We calculated the Fermi velocity, formation energy and density of states near the Fermi level of 8 crystals that contain nitrogen with WC, using SIESTA, and the results are listed below.

| crystal | mean Fermi velocity (×10⁵ m/s) | formation energy (eV/atom) | DOS within 0.2 eV of the Fermi level (states/eV per atom) |
|---|---|---|---|
| HfTaN2 (P-6m2) | 5.0 | -1.7807 | 0.32 |
| TiNbCN (P4/mmm) | 7.2 | -1.3575 | 0.38 |
| ZrTiSiN (R3m) | 4.7 | -1.3032 | 0.54 |
| TiWN (P3m1) | 5.4 | -1.0423 | 0.41 |
| ZrWN (P3m1) | 6.2 | -0.8960 | 0.32 |
| ZrWSiN (R3m) | 3.4 | -0.6455 | 0.64 |
| ZrRuSiN (R3m) | 2.2 | -0.6242 | 0.81 |
| TaWN (P3m1) | 6.4 | -0.5851 | 0.57 |

On the whole, a higher formation energy goes with a higher density of states near the Fermi level in this table. Expect some exceptions. Not every pair follows this. For ZrWN the formation energy is -0.8960 eV/atom and the density of states near the Fermi level is 0.32 states/eV per atom. For ZrTiSiN they are -1.3032 eV/atom and 0.54 states/eV per atom. So the higher formation energy here comes with the lower density of states near the Fermi level.

The formation energy ranges from -1.7807 eV/atom for HfTaN2 up to -0.5851 eV/atom for TaWN. Taking only the 4 crystals that contain tungsten, the mean formation energy comes to -0.7922 eV/atom. The rest of the table gives -1.2664 eV/atom.